For 10 crystals that contain oxygen, we calculated the mean nearest-neighbour distance and band gap with PBE+D3 in SIESTA 5.4.2, and the results are collected below. The mean atomic mass is not a calculated result. It follows directly from the chemical formula.

| crystal | structure | mean nearest-neighbour distance (Å) | mean atomic mass (u) | band gap (eV) |
|---|---|---|---|---|
| SrMg2CO | P3m1 | 2.33 | 32.85 | 0.0 |
| SrSnO3 | Pnma | 2.19 | 50.87 | 1.6 |
| SrSnO3 | R-3 | 2.18 | 50.87 | 2.6 |
| SiSnPb2O6 | R-3 | 2.02 | 65.72 | 1.0 |
| Si3GeAs4O2 | P1 | 1.99 | 48.86 | 0.7 |
| InCuO2 | R-3m | 1.95 | 52.59 | 0.2 |
| SrO2 | I4/mmm | 1.89 | 39.87 | 2.8 |
| GeO2 | P3_221 | 1.79 | 34.88 | 2.9 |
| Na2CO3 | C2/m | 1.68 | 17.66 | 4.1 |
| BaSrH3NO6 | P-6 | 1.37 | 28.16 | 2.6 |

Broadly speaking, crystals whose band gap is larger mostly have a smaller mean nearest-neighbour distance. Comparing SrSnO3 (Pnma) and InCuO2 shows an exception. The band gap is larger for SrSnO3 (Pnma) (1.6 eV) than for InCuO2 (0.2 eV). The mean nearest-neighbour distance, however, is larger for SrSnO3 (Pnma) (2.19 Å) than for InCuO2 (1.95 Å). Na2CO3 has the largest band gap in the table, at 4.1 eV, while SrMg2CO has the smallest band gap, at 0.0 eV.

Bear in mind that such calculations cannot tell us whether each of these crystals can be made, and some exist only on paper.